Calculations with r2SCAN in VASP 6.6.1 gave the formation energy, minimum direct gap and volume per atom of 14 crystals of space group Cm that contain nitrogen. The table shows the results. Unlike the other columns, the mean atomic mass is not computed. It is fixed by the formula.

| crystal | formation energy (eV/atom) | mean atomic mass (u) | minimum direct gap (eV) | volume per atom (Å³) |
|---|---|---|---|---|
| AlB3P2N2 | -0.535 | 18.7 | 1.08 | 10.1 |
| Al2B3P2N3 | -0.679 | 19.0 | 1.87 | 10.1 |
| Al6PN5 | -1.327 | 21.9 | 1.23 | 11.8 |
| AlB3As2N2 | -0.264 | 29.7 | 0.37 | 11.0 |
| YSc4Al2N7 | -1.842 | 30.1 | 1.56 | 11.3 |
| Y2Sc3Al3N8 | -1.682 | 31.6 | 1.62 | 11.5 |
| Y2Sc3AlN6 | -1.863 | 35.3 | 0.91 | 12.3 |
| AlGaPN | -0.683 | 35.4 | 0.50 | 15.1 |
| Sc2AlInN4 | -1.354 | 36.0 | 1.94 | 11.0 |
| Y3Sc2BN6 | -1.571 | 37.6 | 0.96 | 13.1 |
| AlIn2BN4 | -0.399 | 40.4 | 1.02 | 11.5 |
| Y2In3BN6 | -0.595 | 51.4 | 1.10 | 14.6 |
| AlIn5N6 | -0.333 | 57.1 | 0.33 | 14.7 |
| Ta3SbN4O4 | -1.724 | 65.4 | 2.84 | 13.6 |

AlGaPN and Sc2AlInN4 match closely in mean atomic mass (35.4 u, 36.0 u). Yet the volume per atom of AlGaPN is 15.1 Å³, while that of Sc2AlInN4 is 11.0 Å³. The mean atomic mass and the volume per atom tend to rise together. A higher mean atomic mass usually goes with a larger volume per atom. Sc2AlInN4 and Al6PN5 go against this trend. Sc2AlInN4 has the higher mean atomic mass of the two, 36.0 u against 21.9 u. Yet its volume per atom is smaller: 11.0 Å³ against 11.8 Å³. AlIn2BN4 and AlGaPN are another exception. AlIn2BN4 has the higher mean atomic mass, with 40.4 u against 35.4 u. Yet its volume per atom is smaller than that of AlGaPN, with 11.5 Å³ against 15.1 Å³.